Here we turn to 15 crystals of space group I-4m2. Their band gaps, as listed in the table, come from calculations with HSE06 performed in VASP. Relaxation of the crystal structures had been carried out with PBEsol before the present calculations. Strictly speaking, the mean atomic mass is not an outcome of the calculations but a consequence of the composition given by the formula.

\begin{tabular}{lrr}
\hline
crystal & mean atomic mass (u) & band gap (eV) \\
\hline
ZrHfSi2O8 & 38 & 6.64 \\
YV2BiO8 & 44 & 3.95 \\
Zn5SeS4 & 53 & 3.16 \\
Al2In3P5 & 55 & 2.07 \\
ZrHfO4 & 56 & 5.77 \\
Al5SbAs4 & 56 & 1.84 \\
Al5Sb3As2 & 65 & 1.50 \\
ZrHfS4 & 66 & 1.04 \\
Cd5SeS4 & 77 & 2.00 \\
Cu2AgBr3 & 79 & 2.01 \\
In3AsP2 & 80 & 1.09 \\
Al5In2Sb7 & 87 & 1.65 \\
SrNiWAs2 & 96 & 0.00 \\
In3SbAs2 & 103 & 0.28 \\
Hg5SeS4 & 121 & 0.26 \\
\hline
\end{tabular}

The largest band gap in the table, 6.64 eV, belongs to ZrHfSi2O8, whereas SrNiWAs2 has the smallest, 0.00 eV. Broadly speaking, mean atomic mass and band gap move in opposite directions: the crystals whose mean atomic mass is higher mostly show a smaller band gap. The tendency is not without exceptions. Thus Cu2AgBr3 has a higher mean atomic mass than Al5Sb3As2 (79 u against 65 u), yet its band gap is larger: 2.01 eV compared with 1.50 eV. The 3 crystals that contain oxygen have a mean band gap of 5.45 eV, compared with 1.41 eV for the rest.